**Results: maximum atomic spin moment and maximum gap near the Fermi level for point defects in crystals that contain oxygen**

I used VASP 6.6.1 with PBE+D3(BJ) to calculate the maximum atomic spin moment and maximum gap near the Fermi level of the 12 point defects in crystals that contain oxygen in this table.

```
crystal  crystal structure                            defect  max. spin moment of an atom (μB)  max. gap near the Fermi level (eV)
LaIO                P4/nmm      La vacancy, cell of 23 atoms                              0.10                                3.75
ZnPb3O4               P4mm                          8.33% In                              0.26                                0.77
NiO2                 P-3m1  F interstitial, cell of 28 atoms                              0.17                                0.48
CrO3                  Ama2                             25% V                              0.48                                1.38
ZrO2             CdI2 type                           5.56% N                              0.49                                2.49
MgSiO3                 R3c      Mg vacancy, cell of 39 atoms                              0.22                                5.14
CaH2O2               P-3m1         P-doped, cell of 30 atoms                              0.36                                2.62
VAsO5               Pmn2_1        Mo-doped, cell of 28 atoms                              0.58                                0.68
SbOF                  Pnma       F vacancy, cell of 23 atoms                              0.29                                1.34
Ge2CO2               I-4m2      Ge vacancy, cell of 24 atoms                              0.58                                0.83
H2O               I4_1/amd                           6.25% N                              0.35                                4.74
AlInO3                 R3m                           4.76% N                              0.33                                1.74
```

There is no clear tendency linking maximum atomic spin moment and maximum gap near the Fermi level among these entries.